For 9 crystals that contain palladium, the formation energy, mean nearest-neighbour distance and density were calculated with PBE using GPAW, and the results are collected in the table below.

```
crystal              formation energy (eV/atom)  mean nearest-neighbour distance (Å)  density (g/cm³)
CoPd3Te2Se2 (P3m1)                        -0.23                               2.6522              8.5
BaLiPdH3 (P6_3/mmc)                       -0.44                               2.0394              4.7
NiPdSi4 (R-3m)                            -0.25                               2.3912              5.1
CoNiPd2Si2Ge2 (Pm)                        -0.39                               2.3854              7.7
AuPd3 (Cu3Au type)                        -0.04                               2.8291             13.4
PdPtTe4 (C2/m)                            -0.36                               2.7197              8.9
Ag2Pd (Immm)                              -0.05                               2.8554             10.6
Co3Pd (C2/m)                               0.07                               2.4966              9.6
MnCoPd2 (Pmmm)                            -0.03                               2.6816              9.6
```

The formation energy ranges from -0.44 eV/atom for BaLiPdH3 up to 0.07 eV/atom for Co3Pd. On balance, a higher density goes with a higher formation energy in this set. An exception is AuPd3 compared with Co3Pd: although the density of AuPd3 is higher (13.4 g/cm³ against 9.6 g/cm³), its formation energy is lower (-0.04 eV/atom against 0.07 eV/atom).